Here we list mean nearest-neighbour distance and density for 13 crystals of space group P3m1. The calculations used PET-OMat-S and were run in UPET. Note on mean atomic mass: it is derived from the formula alone.

\begin{tabular}{lrrr}
\hline
crystal & mean nearest-neighbour distance (Å) & mean atomic mass (u) & density (g/cm³) \\
\hline
Zr2CoCuSn2 & 2.6632 & 90 & 7.946 \\
Zn3HgTe2S2 & 2.5059 & 90 & 5.637 \\
SiGe6Sn5 & 2.5914 & 88 & 5.099 \\
Al2BiAs & 2.5700 & 84 & 4.962 \\
Cd4TeS3 & 2.6013 & 84 & 4.904 \\
ZrHf2SiC2 & 2.3694 & 83 & 9.322 \\
GeSn6C5 & 2.2467 & 70 & 6.436 \\
Ga3AsN2 & 2.0537 & 52 & 5.692 \\
CaSiGe & 2.6604 & 47 & 3.458 \\
NbSi3Ge2C2 & 2.1433 & 43 & 4.847 \\
InBPN & 1.8261 & 43 & 5.017 \\
Al5Ga5As2C6 & 2.0751 & 39 & 4.559 \\
Al3Ga3PN5 & 1.9746 & 33 & 4.370 \\
\hline
\end{tabular}

The mean nearest-neighbour distance is largest for Zr2CoCuSn2 and smallest for InBPN. The values are 2.6632 Å and 1.8261 Å. The table shows a trend. Where the mean nearest-neighbour distance is larger, the mean atomic mass is mostly higher.

The trend does not hold for CaSiGe and Zn3HgTe2S2. Mean nearest-neighbour distance: 2.6604 Å for CaSiGe, 2.5059 Å for Zn3HgTe2S2. Mean atomic mass: 47 u for CaSiGe, 90 u for Zn3HgTe2S2. So CaSiGe has the larger mean nearest-neighbour distance, but its mean atomic mass is lower. This also happens for NbSi3Ge2C2 and Ga3AsN2. NbSi3Ge2C2 has a larger mean nearest-neighbour distance than Ga3AsN2 (2.1433 Å vs. 2.0537 Å). Its mean atomic mass is still lower than that of Ga3AsN2 (43 u vs. 52 u). A similar mean nearest-neighbour distance does not mean a similar mean atomic mass. Zr2CoCuSn2 and CaSiGe have 2.6632 Å and 2.6604 Å, but 90 u and 47 u.

Not all of these crystals may be possible to make. Calculations of this kind do not show this. Some exist only on paper.